# A comparison of minimum direct gap, electron affinity and ionisation energy across films with (100) faces that contain oxygen

Calculations with HSE06 in VASP provide the minimum direct gap, electron affinity and ionisation energy of the 9 films with (100) faces that contain oxygen shown in the table below. The structures used here are those obtained from a previous relaxation with PBEsol.

| crystal | crystal structure | film | minimum direct gap (eV) | electron affinity (eV) | ionisation energy (eV) |
|---|---|---|---|---|---|
| La2Zn2SbAsO2(100) | – | 8 Å, As at the surface | 1.5 | 1.7 | 3.21 |
| TiO2(100) | P4_2/mnm | 6.9 Å | 3.7 | 5.2 | 8.87 |
| HfTiO4(100) | Pmn2_1 | 5.8 Å | 5.8 | 3.0 | 8.73 |
| LaTaSi2O8(100) | I-4m2 | 10.3 Å | 4.7 | 3.5 | 8.07 |
| SnO2(100) | rutile | 11.9 Å | 3.1 | 6.2 | 9.17 |
| KLaTiO4(100) | P4/nmm | 7.6 Å | 4.4 | 1.1 | 5.53 |
| BaSrTiO4(100) | I4mm | 9.8 Å | 3.5 | 1.5 | 4.67 |
| Mg4ZnO5(100) | – | 9 Å, Mg at the surface | 1.2 | 4.0 | 5.25 |
| BaBiBrO2(100) | I4mm | 8.1 Å | 3.0 | 2.6 | 5.54 |

Crystals with a larger electron affinity tend, on the whole, to have a higher ionisation energy as well. La2Zn2SbAsO2(100) departs from this tendency. Its electron affinity is larger than that of KLaTiO4(100) (1.7 eV against 1.1 eV), yet its ionisation energy is lower (3.21 eV against 5.53 eV). Of the crystals in the table, 3 contain lanthanum. Their mean electron affinity is 2.1 eV, while that of the remaining crystals is 3.8 eV.